Numerical results for films with (001) faces that contain germanium: mean nearest-neighbour distance and surface energy

Calculations with PET-MAD-S 1.6 in UPET gave the mean nearest-neighbour distance and surface energy of 11 films with (001) faces that contain germanium, which the table reports.

<table>
<tr><th>crystal</th><th>crystal structure</th><th>film</th><th>mean nearest-neighbour distance (Å)</th><th>surface energy (J/m²)</th></tr>
<tr><td>ThGe2(001)</td><td>Cmcm</td><td>9.9 Å</td><td>2.7609</td><td>0.99</td></tr>
<tr><td>ZrGe2(001)</td><td>Cmcm</td><td>9.4 Å</td><td>2.6414</td><td>1.33</td></tr>
<tr><td>WGe2(001)</td><td>I4/mmm</td><td>8.2 Å</td><td>2.6301</td><td>1.34</td></tr>
<tr><td>TiTa2Si4Ge2(001)</td><td>C222</td><td>6.7 Å</td><td>2.5976</td><td>2.38</td></tr>
<tr><td>MoGe2(001)</td><td>Pnma</td><td>8.5 Å</td><td>2.5729</td><td>2.52</td></tr>
<tr><td>Ti2SiGe3(001)</td><td>P2/c</td><td>8.7 Å</td><td>2.5226</td><td>1.56</td></tr>
<tr><td>PtGe(001)</td><td>Pnma</td><td>9.1 Å</td><td>2.5103</td><td>1.14</td></tr>
<tr><td>RhGe(001)</td><td>Pnma</td><td>9.7 Å</td><td>2.4329</td><td>1.60</td></tr>
<tr><td>CoIrSiGe(001)</td><td>P2_1</td><td>9.6 Å</td><td>2.3046</td><td>1.36</td></tr>
<tr><td>GeO2(001)</td><td>C2/m</td><td>19.2 Å</td><td>1.7943</td><td>0.48</td></tr>
<tr><td>MgGeO3(001)</td><td>C2/c</td><td>10.3 Å</td><td>1.7852</td><td>1.40</td></tr>
</table>

MoGe2(001) shows the highest surface energy in the table, 2.52 J/m². The lowest surface energy, 0.48 J/m², belongs to GeO2(001). No consistent trend connects the mean nearest-neighbour distance with the surface energy here. For WGe2(001) and TiTa2Si4Ge2(001), the mean nearest-neighbour distance nearly coincides (2.6301 Å, 2.5976 Å), while the surface energy separates them (1.34 J/m², 2.38 J/m²).